For 11 point defects in crystals that contain arsenic I calculated the density of states near the Fermi level and substitution energy with PBEsol, running the calculations in the unnamed plane-wave code. The table lists the results.

| crystal | crystal structure | defect | DOS within 0.4 eV of the Fermi level (states/eV per atom) | substitution energy (eV) |
|---|---|---|---|---|
| V3As2Se3 | P-62m | Te-doped, cell of 24 atoms | 0.75 | 0.247 |
| NbMo3As4 | Pm | P-doped, −1% biaxial strain in the (001) plane, cell of 32 atoms | 0.57 | -0.714 |
| InAs | rock salt | P-doped, cell of 32 atoms | 0.55 | 0.088 |
| InMo6As | Pm-3 | Si-doped, cell of 32 atoms | 0.53 | -2.080 |
| Mg3Ni3As4 | P-43m | Al-doped, cell of 30 atoms | 0.44 | 0.655 |
| Cu3AsSe4 | I-42m | Cl-doped, cell of 32 atoms | 0.41 | -0.633 |
| ZrAs | P6_3/mmc | P-doped, cell of 32 atoms | 0.32 | -0.790 |
| GaAl3As4 | P-3m1 | Ge-doped, cell of 32 atoms | 0.32 | 0.853 |
| Sc3B5As8 | Pm | Se-doped, cell of 32 atoms | 0.29 | -0.552 |
| Nb4As3P | Cm | Se-doped, cell of 48 atoms | 0.28 | 0.570 |
| In2AsN | P3m1 | O-doped, cell of 36 atoms | 0.20 | -2.374 |

The substitution energy is highest for Ge-doped GaAl3As4, at 0.853 eV, and lowest for O-doped In2AsN, at -2.374 eV. Across this table, the density of states near the Fermi level shows no clear dependence on the substitution energy. The 3 crystals that contain indium have a mean substitution energy of -1.455 eV, the others one of -0.046 eV.

Defect energies in this data set refer to neutral defects, with atoms exchanged with the pure elements.